Calculations with SevenNet-0 in SevenNet 0.13.0 gave the longitudinal speed of sound and Poisson's ratio of 9 crystals that contain platinum, which are listed in the table.

| crystal | structure | longitudinal speed of sound (km/s) | Poisson's ratio |
|---|---|---|---|
| AlGaPt10P2 | Pmmm | 4.0 | 0.4312 |
| Fe2PdPt | Cmmm | 4.1 | 0.3000 |
| TiAu4Pt4 | Cm | 3.5 | 0.4324 |
| PtRuSiGe | Pmn2_1 | 4.1 | 0.3865 |
| Fe2PdPt | C2/m | 4.5 | 0.3591 |
| MnFeNiPt | P2/m | 4.7 | 0.3425 |
| Co2NiPt | I4/mmm | 4.6 | 0.3784 |
| Ni2CuPt12 | I4/m | 3.8 | 0.4037 |
| Sc2PdPtBi2 | R3m | 3.5 | 0.4073 |

A higher Poisson's ratio tended to go with a lower longitudinal speed of sound in this table. An example that did not follow was Co2NiPt against Fe2PdPt (Cmmm). The Poisson's ratio was 0.3784 for Co2NiPt and 0.3000 for Fe2PdPt (Cmmm), yet the longitudinal speed of sound of Co2NiPt (4.6 km/s) was higher than that of Fe2PdPt (Cmmm) (4.1 km/s).